**Calculated mean nearest-neighbour distance and density for crystals of space group C222**

We look at 11 crystals of space group C222. Their mean nearest-neighbour distance and density were calculated with PBE. The code was CP2K. The mean atomic mass is not a calculated result. It follows from the formula.

| crystal | mean atomic mass (u) | mean nearest-neighbour distance (Å) | density (g/cm³) |
|---|---|---|---|
| AuPtSn8 | 134 | 2.8601 | 8.553 |
| Zr2WGe6 | 89 | 2.7074 | 8.498 |
| Zr2Ni2PtRuSi4 | 71 | 2.4489 | 7.907 |
| Ta2NbSi6 | 69 | 2.5837 | 7.827 |
| Al8NiRhIr2 | 63 | 2.5399 | 6.609 |
| Al8CoNiIr2 | 60 | 2.5186 | 6.489 |
| Zr3HfSe8 | 90 | 2.6697 | 5.525 |
| ZrTiSi3Ge | 49 | 2.6373 | 5.110 |
| ZrTi3Se8 | 72 | 2.5591 | 4.949 |
| ZrTi3O8 | 30 | 1.9572 | 4.026 |
| ZrTi3S8 | 41 | 2.4230 | 3.230 |

Crystals with a larger mean nearest-neighbour distance mostly have a higher mean atomic mass as well. ZrTiSi3Ge and Zr2Ni2PtRuSi4 are one exception. The mean nearest-neighbour distance of ZrTiSi3Ge is larger (2.6373 Å against 2.4489 Å). But its mean atomic mass is lower (49 u against 71 u).